# Films that contain aluminium and their calculated minimum direct gap, electron affinity and ionisation energy

We consider 6 films that contain aluminium. Their minimum direct gap, electron affinity and ionisation energy, given in the table, are results of AM05 calculations carried out in SIESTA 5.4.2. The crystal structures used here had previously been relaxed with PBE.

```
crystal           crystal structure    film  minimum direct gap (eV)  electron affinity (eV)  ionisation energy (eV)
Al2O3(0001)                    R-3c   6.6 Å                     5.01                    1.89                     6.9
Al5As3P2(11-20)                 R3m   4.0 Å                     2.17                    3.56                     5.7
Al5GaAs6(10-10)                P31m  18.2 Å                     1.63                    3.76                     5.1
Al4SbAs2P(11-20)                R3m   8.2 Å                     1.21                    4.04                     5.0
Al2Ga3Sb5(11-20)                R3m   8.8 Å                     1.08                    3.74                     4.5
Al2GaInN4(11-20)               P3m1   4.9 Å                     1.04                    4.11                     5.2
```

The largest minimum direct gap in the table belongs to Al2O3(0001) (5.01 eV), the smallest to Al2GaInN4(11-20) (1.04 eV). A larger minimum direct gap is generally accompanied by a smaller electron affinity in this table.

Consider, as a counterexample, Al5GaAs6(10-10) and Al2Ga3Sb5(11-20). The minimum direct gap is 1.63 eV for Al5GaAs6(10-10) and 1.08 eV for Al2Ga3Sb5(11-20), whereas the electron affinity is 3.76 eV and 3.74 eV, so the electron affinity of Al5GaAs6(10-10) is larger despite its larger minimum direct gap. For the 3 crystals that contain gallium, the mean minimum direct gap amounts to 1.25 eV, compared with 2.80 eV for the remainder of the table.